Crystals that contain oxygen and their calculated density and volume per atom

All values of density and volume per atom in the table refer to 9 crystals that contain oxygen and were computed with SIESTA 5.4.2 at the PBEsol+D3(BJ) level.

```
crystal    structure  density (g/cm³)  volume per atom (Å³)
Ge3SnO8         Immm              6.3                 10.28
BaSrGe2O6      Fm-3m              6.7                 11.51
BiSbO4          C2/c              8.5                 12.79
KCdCO3F        P-6m2              4.0                 13.61
RbCdCO3F       P-6m2              4.6                 14.22
KClO3         P2_1/m              2.5                 15.98
LaSO            Cmce              5.6                 18.51
BaBiBrO2        I4mm              7.2                 21.27
Ca4Bi2O       I4/mmm              5.7                 24.72
```

- The volume per atom ranges from 10.28 Å³ for Ge3SnO8 to 24.72 Å³ for Ca4Bi2O.
- No systematic connection between the density and the volume per atom is apparent in these data.
- We obtain the density by dividing the mean atomic mass by the volume per atom. In units of u and Å³, the result is multiplied by 1.6605 to express it in g/cm³.
- The density of LaSO (5.6 g/cm³) is close to that of Ca4Bi2O (5.7 g/cm³), yet the two differ markedly in volume per atom, with 18.51 Å³ against 24.72 Å³.
- Averaged over the 3 crystals that contain bismuth, the volume per atom is 19.59 Å³, compared with 14.02 Å³ for the others.